### Computed minimum optical phonon frequency and density of states near the Fermi level of crystals of four elements

The table below lists the minimum optical phonon frequency and density of states near the Fermi level of 8 crystals of four elements. I calculated all values with LDA in VASP 6.6.1.

```
crystal    structure  min. optical phonon at Γ (cm⁻¹)  DOS within 0.2 eV of the Fermi level (states/eV per atom)
ZrTiCN        P4/mmm                           243.13                                                      0.321
TiFeCoRe        P4mm                           155.82                                                      1.319
HfMoCN          P3m1                           150.06                                                      0.335
NaTiAsCl         R3m                           132.69                                                      0.679
Al2B2PN3        Pmm2                            86.84                                                      0.172
Ba2CuHgO4     P4/mmm                            61.41                                                      0.098
AlSbAsP          R3m                            42.37                                                      0.139
SrTaSeO2      P4/mmm                          -121.05                                                      0.308
```

The minimum optical phonon frequency ranges from -121.05 cm⁻¹ for SrTaSeO2 to 243.13 cm⁻¹ for ZrTiCN. A higher density of states near the Fermi level usually goes with a higher minimum optical phonon frequency here. The tendency does not hold for NaTiAsCl and ZrTiCN. The density of states near the Fermi level of NaTiAsCl is 0.679 states/eV per atom and that of ZrTiCN is 0.321 states/eV per atom, but the minimum optical phonon frequency of NaTiAsCl, 132.69 cm⁻¹, is lower than the 243.13 cm⁻¹ of ZrTiCN. If I take the 3 crystals that contain titanium, their minimum optical phonon frequencies average 177.21 cm⁻¹. For the rest of the table the average is 43.93 cm⁻¹.

Before reading the table, keep in mind that a negative frequency is my way of recording an imaginary one. If a structure shows an imaginary frequency, it is not stable in this form. Keep in mind that some of these crystals exist only on paper, and that these calculations do not show whether all of them can be made.